Here we summarize PET-OMAD-S calculations in UPET of the density and mean nearest-neighbour distance for 12 crystals that contain silicon. The mean atomic mass is not a result of the calculations. It follows directly from the formula.

| crystal | structure | mean atomic mass (u) | density (g/cm³) | mean nearest-neighbour distance (Å) |
|---|---|---|---|---|
| CdSiGeSnO7 | P1 | 40.35 | 5.365 | 1.7612 |
| SiGeO4 | P2/c | 27.45 | 5.397 | 1.7892 |
| Mg2SiO4 | I4/mmm | 20.10 | 3.638 | 1.8112 |
| SiC | I-4m2 | 20.05 | 3.118 | 1.8220 |
| Nb2SiN3 | P-3m1 | 42.65 | 7.395 | 2.0484 |
| Si4C | R-3m | 24.87 | 2.624 | 2.0781 |
| CoNiSi4 | P4/mmm | 38.33 | 5.028 | 2.3014 |
| Hf2SiC | Pmmn | 99.27 | 10.747 | 2.3288 |
| TiPt3Si3Ge | Pm | 98.75 | 10.703 | 2.4579 |
| VMoSi4 | C2/m | 43.21 | 5.562 | 2.5532 |
| Ti2NbVPdSi3 | Pmmm | 53.78 | 6.323 | 2.5944 |
| ZrPtSi | half-Heusler | 104.80 | 9.316 | 2.6303 |

The mean atomic mass and the density tend to move in the same direction here, so crystals with a higher mean atomic mass generally have a higher density. The trend does not hold for CdSiGeSnO7 and SiGeO4. With 40.35 u against 27.45 u, CdSiGeSnO7 has the higher mean atomic mass, and still its density, at 5.365 g/cm³, is lower than that of SiGeO4, at 5.397 g/cm³. In this table, Hf2SiC has the highest density, at 10.747 g/cm³, and Si4C the lowest, at 2.624 g/cm³.